**Band gaps for a set of crystals that contain magnesium**

PBE calculations in Elk 10.4.9 gave the band gaps listed here for 17 crystals that contain magnesium. All structures had been relaxed with PBEsol first. No calculation is needed for the mean atomic mass: the formula gives it.

| crystal | mean atomic mass (u) | band gap (eV) |
|---|---|---|
| LaYMgOs (F-43m) | 110.59 | 0.00 |
| MgCdTe2 (P3m1) | 97.98 | 1.39 |
| CeMg (CsCl type) | 82.21 | 0.00 |
| MgGeTeSe (P4/mmm) | 75.88 | 0.00 |
| MgCdSe2 (R-3m) | 73.66 | 0.63 |
| MgCdSe2 (P3m1) | 73.66 | 1.41 |
| MgHgS2 (P-4m2) | 72.25 | 1.18 |
| LaMg2 (cubic Laves) | 62.51 | 0.00 |
| MgZnSe2 (Pmc2_1) | 61.91 | 1.94 |
| MgCdS2 (P3m1) | 50.21 | 2.03 |
| MgSnN2 (P3m1) | 42.76 | 0.00 |
| Rb2MgF4 (I4/mmm) | 38.75 | 6.59 |
| MgS2 (R-3m) | 29.48 | 1.00 |
| MgS (zinc blende) | 28.18 | 3.49 |
| Mg3ZnO4 (Pm-3m) | 25.29 | 2.33 |
| YMg2B6 (Cmmm) | 22.49 | 0.00 |
| Mg2TiB6 (Cmmm) | 17.93 | 0.00 |

The band gap drops steadily down the group: MgCdS2 2.03 eV, MgCdSe2 (P3m1) 1.41 eV, MgCdTe2 1.39 eV. Sorting by mean atomic mass gives no clear order in band gap.